**Computed volume per atom, Poisson's ratio, Debye temperature and longitudinal speed of sound of crystals that contain titanium**

The table lists 10 crystals that contain titanium with their volume per atom, Poisson's ratio, Debye temperature and longitudinal speed of sound. We calculated these values with MACE-MPA-0, using MACE 0.3.16.

| crystal | structure | volume per atom (Å³) | Poisson's ratio | elastic Debye temperature (K) | longitudinal speed of sound (km/s) |
|---|---|---|---|---|---|
| Ti3Ta2CuRh4 | P4mm | 15.2 | 0.36 | 317.6 | 5.0 |
| TiSi2GeO8 | C2 | 16.7 | 0.01 | 410.7 | 4.6 |
| TiAlCoCu | Pmmm | 13.0 | 0.33 | 425.5 | 6.0 |
| Ti4Al6Co7 | Im-3m | 13.5 | 0.34 | 445.7 | 6.4 |
| CaTiSO2 | P3m1 | 14.2 | 0.34 | 455.1 | 6.7 |
| HfTi2MoO8 | C2/m | 11.6 | 0.32 | 557.7 | 7.4 |
| ZrTiO4 | R-3m | 10.4 | 0.34 | 605.2 | 8.0 |
| Ti2Nb3N5 | R-3m | 10.4 | 0.32 | 629.3 | 8.0 |
| Ti4CrMoN6 | C2/m | 9.4 | 0.30 | 680.4 | 8.1 |
| TiAlO3 | R3c | 9.6 | 0.32 | 685.7 | 8.5 |

Among these crystals, the volume per atom is largest for TiSi2GeO8 (16.7 Å³). It is smallest for Ti4CrMoN6 (9.4 Å³). Crystals with a higher longitudinal speed of sound tend to have a smaller volume per atom. The trend is not strict. CaTiSO2 and TiAlCoCu run against this trend. CaTiSO2 has the higher longitudinal speed of sound (6.7 km/s against 6.0 km/s). Yet its volume per atom is larger (14.2 Å³ against 13.0 Å³).